**Crystals of space group I-42m that contain selenium: formation energy, lattice parameter a and density**

For 10 crystals of space group I-42m that contain selenium we calculated the formation energy, lattice parameter a and density with PET-OMat-S in UPET, and the results are gathered in the table below. The mean atomic mass in the table was not calculated but simply worked out from each formula. The calculations cannot confirm that all of these crystals can be produced, and some of them have so far existed only on paper.

| crystal | formation energy (eV/atom) | a (Å) | density (g/cm³) | mean atomic mass (u) |
|---|---|---|---|---|
| Cu3SbSe4 | -0.1842 | 5.7221 | 5.60 | 78.5 |
| ZnCu2GeSe4 | -0.3612 | 5.6449 | 5.35 | 72.6 |
| Mg2GaCuSe4 | -0.8367 | 5.8354 | 4.18 | 62.2 |
| GaCd2CuSe4 | -0.5266 | 5.9102 | 5.37 | 84.2 |
| GaAgHg2Se4 | -0.3218 | 6.1555 | 6.57 | 111.8 |
| ZnIn2Se4 | -0.6021 | 5.8877 | 5.08 | 87.3 |
| Ga2NiSe4 | -0.4081 | 5.4245 | 5.04 | 73.4 |
| MgCu2SiSe4 | -0.5310 | 5.7134 | 4.58 | 61.9 |
| MgIn2Se4 | -0.7473 | 5.8876 | 4.56 | 81.4 |
| Rb3TaSe4 | -1.0723 | 7.3819 | 3.34 | 94.2 |

- Rb3TaSe4 shows the largest lattice parameter a in this set, 7.3819 Å, and Ga2NiSe4 the smallest, 5.4245 Å.
- The lattice parameter a and the mean atomic mass broadly move together here, with a larger lattice parameter a typically paired with a higher mean atomic mass.
- The tendency does not hold for Mg2GaCuSe4 and Ga2NiSe4. Although the lattice parameter a of Mg2GaCuSe4 is larger (5.8354 Å against 5.4245 Å), its mean atomic mass is lower than that of Ga2NiSe4 (62.2 u against 73.4 u).